**Calculated mean nearest-neighbour distance and refractive index at 193 nm for crystals that contain nickel**

We ran r2SCAN calculations in VASP 6.6.1 for 17 crystals that contain nickel. The table shows the resulting mean nearest-neighbour distance and refractive index at 193 nm.

```
crystal,structure,mean nearest-neighbour distance (Å),refractive index at 193 nm
Nb2Ni5Pd5,Pmmm,2.624,1.025
V2Ni5Pd5,Pmmm,2.549,1.076
NiGe,Pnma,2.325,1.216
MnNi6Sn,P4/mmm,2.522,1.301
Ni3Pt,Cu3Au type,2.563,1.332
CoNi6Sn,P4/mmm,2.489,1.379
Ni6PtSn,P4/mmm,2.560,1.443
FeNi6Sn,P4/mmm,2.500,1.453
V2MnGa2Ni3,Pn-3m,2.483,1.471
VMnGaNi,F-43m,2.485,1.474
VGaNi2,Heusler,2.487,1.678
Mn2FeNiO6,R3,1.926,1.789
Co2NiCuO4,P2/m,1.845,1.821
NiIrGe2,Pmc2_1,2.391,1.842
NiIrGe2,P2_1/c,2.398,1.844
TiNiO3,R-3,1.906,2.037
Ti2FeNiO6,R3,1.921,2.102
```

In this table, the refractive index at 193 nm tends to drop as the mean nearest-neighbour distance rises. FeNi6Sn breaks the pattern when set beside NiGe. Its mean nearest-neighbour distance is larger (2.500 Å against 2.325 Å). Its refractive index at 193 nm, however, is higher (1.453 against 1.216). The highest refractive index at 193 nm in the table belongs to Ti2FeNiO6, at 2.102. The lowest belongs to Nb2Ni5Pd5, at 1.025.